**Crystals that contain nickel compared by density and mean nearest-neighbour distance**

Listed below are 7 crystals that contain nickel, each with its density and mean nearest-neighbour distance, all calculated with EAM as implemented in LAMMPS.

```
crystal             density (g/cm³)  mean nearest-neighbour distance (Å)
Al4Ni (I4/m)                    3.9                                2.677
NiPt (P-3m1)                   16.4                                2.510
CoNi2Cu4 (Imm2)                 8.9                                2.504
CoNi12PdPt2 (Fmm2)             11.4                                2.487
Ni5Pt (P2/m)                   12.0                                2.479
Fe7Ni (P4/mmm)                  8.1                                2.456
AlNi (P2_13)                    5.9                                2.399
```

Of the crystals listed, Al4Ni has the largest mean nearest-neighbour distance, at 2.677 Å, and AlNi the smallest mean nearest-neighbour distance, at 2.399 Å. Within this set of crystals, the mean nearest-neighbour distance does not appear to depend on the density in any systematic way.